# Band gaps of crystals that contain zinc

This file holds band gaps for 11 crystals that contain zinc. The values come from PBE+D4 calculations run in CP2K. Before these calculations, all structures had been relaxed with PBEsol. The mean atomic mass is given by the formula of each crystal. It is not a result of the calculations.

```
crystal,structure,mean atomic mass (u),band gap (eV)
ZnSiO3,Cm,28.3,1.10
MgZnO2,Pmn2_1,30.4,1.81
Zn2SiO4,spinel,31.8,2.59
Zn2SiO4,Pbam,31.8,2.38
Rb2MgZnF6,P4/mmm,37.5,4.62
ZnGa2Se4,I-4,74.4,1.52
Ba2ZnAs2,Ibam,98.0,0.58
ZnGa2Te4,I-4,102.2,1.13
ZnCdTe2,R3m,108.2,0.77
Zn2HgTe3,P3m1,119.0,0.29
Lu6ZnInC2,P4/mmm,125.4,0.00
```

The largest band gap belongs to Rb2MgZnF6 (4.62 eV). The smallest band gap belongs to Lu6ZnInC2 (0.00 eV). Crystals with a larger band gap mostly have a lower mean atomic mass. There are exceptions. Compare Rb2MgZnF6 and ZnSiO3. Rb2MgZnF6 has the larger band gap, 4.62 eV against 1.10 eV. But its mean atomic mass is higher, 37.5 u against 28.3 u.